Longitudinal speed of sound and product of resistivity and mean free path, computed for crystals with the bcc structure

We calculated longitudinal speed of sound and product of resistivity and mean free path for 6 crystals with the bcc structure with LDA, using VASP 6.6.1, and put the results in the table below.

```
crystal  longitudinal speed of sound (km/s)  resistivity × mean free path (×10⁻¹⁶ Ω m²)
Cr                                      7.7                                       5.335
Fe                                      6.8                                       4.442
Ta                                      4.3                                       4.005
Mo                                      6.6                                       5.641
V                                       6.0                                       3.229
W                                       5.3                                       7.432
```

As far as this table goes, product of resistivity and mean free path and longitudinal speed of sound look unrelated. The range of product of resistivity and mean free path runs from 3.229 ×10⁻¹⁶ Ω m² for V up to 7.432 ×10⁻¹⁶ Ω m² for W.